## Films with (110) faces compared by surface energy and work function

What follows is a table of 10 films with (110) faces, each given with its surface energy and work function. None of these figures was measured: they come from calculations with PBE, carried out in Quantum ESPRESSO.

```
crystal        crystal structure    film  surface energy (J/m²)  work function (eV)
CuAu(110)                 P4/mmm   4.0 Å                    1.1               5.014
MoB(110)                I4_1/amd   4.4 Å                    2.7               4.724
AlRu(110)              CsCl type  12.7 Å                    2.3               4.701
Al2Ru(110)                I4/mmm  13.4 Å                    1.7               4.394
MgRh(110)              CsCl type   6.6 Å                    1.6               4.367
Ti2Nb5(110)                 C2/m   4.5 Å                    2.1               4.132
PbBi(110)                 P4/mmm   5.0 Å                    0.2               3.508
CaLiMg2(110)              P4/mmm  10.2 Å                    0.6               3.134
Li3In(110)                 Fm-3m   4.7 Å                    0.6               3.129
NaLiGaH2(110)               I4mm   8.5 Å                    0.2               2.201
```

Read row by row, the table suggests that the surface energy mostly follows the work function upward. The trend fails for CuAu(110) against Ti2Nb5(110): CuAu(110) leads in work function (5.014 eV against 4.132 eV), but its surface energy is lower (1.1 J/m² against 2.1 J/m²). Of all the entries, CuAu(110) shows the largest work function and NaLiGaH2(110) the smallest: 5.014 eV against 2.201 eV.